Computed maximum atomic spin moment and density of states near the Fermi level for a set of crystals of four elements

What follows is a table of maximum atomic spin moment and density of states near the Fermi level for 12 crystals of four elements, computed with SIESTA at the LDA level. The mean atomic mass listed here follows from the formula and is therefore independent of the calculations.

```
crystal             max. spin moment of an atom (μB)  DOS within 0.2 eV of the Fermi level (states/eV per atom)  mean atomic mass (u)
Ca2VAsO6 (I4/m)                                  0.0                                                        0.1                    30
MnZn3Be3Co (P-4m2)                               1.7                                                        0.5                    42
MgCd2CoO4 (P3m1)                                 2.5                                                        0.5                    47
Mn6SiSnC2 (P4/mmm)                               0.9                                                        0.7                    50
CdCuSn2O6 (R3)                                   0.0                                                        0.6                    51
Ba2NbFeO6 (P4/mmm)                               3.0                                                        0.3                    52
AlFeBi2O6 (I4/m)                                 0.9                                                        0.5                    60
TiWCN (P3m1)                                     0.0                                                        0.5                    64
CoPtRu2Si4 (Pm)                                  0.1                                                        0.3                    71
BaCo2AsP (I4mm)                                  0.0                                                        0.9                    72
HfTaCrN3 (P3m1)                                  1.8                                                        0.4                    76
Co4NiCu2Pt (P2/m)                                1.6                                                        1.2                    77
```

The densities of states near the Fermi level do not follow the maximum atomic spin moments in any clear way across this set.